# Mean nearest-neighbour distance and density across crystals of three elements, calculated values

I ran Stillinger-Weber calculations in LAMMPS for 9 crystals of three elements and collected their mean nearest-neighbour distance and density in the table below. Mean atomic masses are taken from the formulas, not from the calculations.

```
crystal    structure  mean nearest-neighbour distance (Å)  mean atomic mass (u)  density (g/cm³)
Hg4Te3S        I-42m                               2.6474                   152              8.1
Cd2HgSe3        P3m1                               2.6217                   110              6.6
Cd3HgSe4          Pm                               2.6209                   107              6.4
Hg2TeS        Pmn2_1                               2.6031                   140              8.0
Hg2SeS         P-4m2                               2.5663                   128              8.0
Cd4TeS3         Amm2                               2.5603                    84              5.2
Hg7Se2S5         R3m                               2.5514                   123              7.9
Zn5Te3Se2        R3m                               2.5316                    87              5.5
Zn4CdSe5       I-4m2                               2.4768                    77              5.4
```

The mean nearest-neighbour distance ranges from 2.4768 Å for Zn4CdSe5 to 2.6474 Å for Hg4Te3S. In general, a larger mean nearest-neighbour distance goes with a higher mean atomic mass in this set, with some exceptions. I find that Cd2HgSe3 and Hg2TeS break the tendency. Cd2HgSe3 has the larger mean nearest-neighbour distance (2.6217 Å to 2.6031 Å), while its mean atomic mass, 110 u, is lower than that of Hg2TeS, 140 u. Cd3HgSe4 and Hg2SeS do not follow the tendency either. With 2.6209 Å against 2.5663 Å, Cd3HgSe4 has the larger mean nearest-neighbour distance, but its mean atomic mass is lower, at 107 u compared with 128 u for Hg2SeS. Hg2SeS and Cd4TeS3 have nearly the same mean nearest-neighbour distance (2.5663 Å and 2.5603 Å) but clearly different mean atomic masses (128 u and 84 u).